Outward shift of the neighbours and maximum shift of a host atom across point defects in crystals that contain phosphorus

Calculated values of outward shift of the neighbours and maximum shift of a host atom for 11 point defects in crystals that contain phosphorus follow. All runs used PBEsol in the unnamed code.

| crystal | crystal structure | defect | mean outward shift of neighbours (Å) | max. shift of a host atom (Å) |
|---|---|---|---|---|
| In6SbP5 | Cm | In vacancy (site 2 of 6), cell of 35 atoms | -0.455 | 0.696 |
| Al3In5P8 | R3m | In vacancy (site 1 of 5), cell of 47 atoms | -0.342 | 0.410 |
| AlGaPN | R3m | Al-on-P antisite, cell of 28 atoms | -0.227 | 0.588 |
| AlGaIn2P4 | Cm | P vacancy (site 7 of 8), cell of 31 atoms | -0.219 | 0.577 |
| Na6BiP | P-6m2 | Na vacancy (3-fold site), cell of 23 atoms | -0.137 | 0.235 |
| Nb2W2AsP3 | Fmm2 | W vacancy, cell of 23 atoms | -0.040 | 0.173 |
| AlGaInP3 | C2 | Ga-on-Al antisite (site 1 of 2), cell of 36 atoms | -0.003 | 0.008 |
| TaNbP2 | Imm2 | Nb-on-Ta antisite, cell of 32 atoms | 0.001 | 0.003 |
| GaInP2 | P3m1 | In-on-P antisite (next to 3 Ga and 1 In), cell of 36 atoms | 0.176 | 0.201 |
| AlGaInSb2P | C222_1 | Sb-on-P antisite, cell of 24 atoms | 0.189 | 0.213 |
| AlGa3InP5 | R3m | In-on-P antisite (site 3 of 5), cell of 40 atoms | 0.214 | 0.234 |

The maximum shift of a host atom is largest for the In vacancy in In6SbP5 (0.696 Å) and smallest for the Nb-on-Ta antisite in TaNbP2 (0.003 Å). Where the outward shift of the neighbours is larger, the maximum shift of a host atom is mostly smaller. The In-on-P antisite in AlGa3InP5 runs against this: its outward shift of the neighbours is larger than that of the Ga-on-Al antisite in AlGaInP3 (0.214 Å against -0.003 Å), but its maximum shift of a host atom is larger (0.234 Å against 0.008 Å).